Density of states near the Fermi level, volume per atom and density for a set of crystals of space group P2/m

The following 12 crystals of space group P2/m were calculated with r2SCAN+D3(BJ) in VASP 6.6.1, and the table gives their density of states near the Fermi level, volume per atom and density. The mean atomic mass is not a calculated quantity. It follows directly from the chemical formula.

```
crystal     DOS within 0.2 eV of the Fermi level (states/eV per atom)  volume per atom (Å³)  mean atomic mass (u)  density (g/cm³)
NbAlAs2Cl2                                                       0.36                  20.7                  56.8            4.549
NbAlAs2Br2                                                       0.45                  23.1                  71.6            5.156
NbAlAs2I2                                                        0.54                  26.4                  87.3            5.478
ZrSnSe4                                                          0.16                  26.1                  87.6            5.582
VSnSe4                                                           0.53                  23.3                  80.9            5.766
TiPtTe2S2                                                        0.25                  23.5                  93.7            6.610
TaSnSe4                                                          0.40                  25.0                 102.6            6.806
ZrTaSe4                                                          0.37                  23.5                  98.0            6.912
VPtTe2S2                                                         0.39                  22.5                  94.2            6.942
HfNbSe4                                                          0.41                  23.3                  97.9            6.976
NbPtSe4                                                          0.55                  22.4                 100.6            7.450
HfPtTe4                                                          0.26                  28.9                 147.3            8.465
```

The density ranges from 4.549 g/cm³ for NbAlAs2Cl2 to 8.465 g/cm³ for HfPtTe4. There is a tendency for the density to be higher in crystals whose mean atomic mass is higher, with some exceptions. The tendency does not hold for TaSnSe4 compared with HfNbSe4. With a higher mean atomic mass (102.6 u, against 97.9 u for HfNbSe4), TaSnSe4 has a lower density, 6.806 g/cm³ against 6.976 g/cm³. The 3 crystals that contain aluminium have a mean density of 5.061 g/cm³. For the others the mean is 6.834 g/cm³. For the series NbAlAs2Cl2 4.549 g/cm³, NbAlAs2Br2 5.156 g/cm³, NbAlAs2I2 5.478 g/cm³, in which only one element changes down its group, each step raises the density.

These calculations do not establish whether all of these crystals can be made. Some exist only on paper.